Here you find 8 crystals that contain tantalum. For each of them, the density of states near the Fermi level, formation energy and Fermi velocity were calculated with PBE in VASP 6.6.1, and the table shows the results.

| crystal | structure | DOS within 0.2 eV of the Fermi level (states/eV per atom) | formation energy (eV/atom) | mean Fermi velocity (×10⁵ m/s) |
|---|---|---|---|---|
| TaCdSb2 | P3m1 | 0.88 | 0.4251 | 1.7 |
| TaWPC | P3m1 | 0.92 | 0.1309 | 2.7 |
| Ta2B | CdI2 type | 0.75 | -0.3777 | 3.9 |
| TiTaGe2 | R-3m | 0.62 | -0.2110 | 4.0 |
| TaVB2 | R-3m | 0.25 | -0.5077 | 4.5 |
| TiTaRu2 | P2/m | 0.88 | -0.1704 | 4.7 |
| HfTaC2 | P-6m2 | 0.29 | -0.6218 | 6.1 |
| TaMo2 | Fmmm | 0.53 | -0.0862 | 7.3 |

- Of all crystals in the table, TaCdSb2 has the highest formation energy (0.4251 eV/atom), and HfTaC2 has the lowest formation energy (-0.6218 eV/atom).
- In most cases, the crystals whose formation energy is higher are also those whose density of states near the Fermi level is higher.
- One exception is TaMo2, whose formation energy of -0.0862 eV/atom is higher than the -0.3777 eV/atom of Ta2B, whilst its density of states near the Fermi level, 0.53 states/eV per atom, is lower than 0.75 states/eV per atom.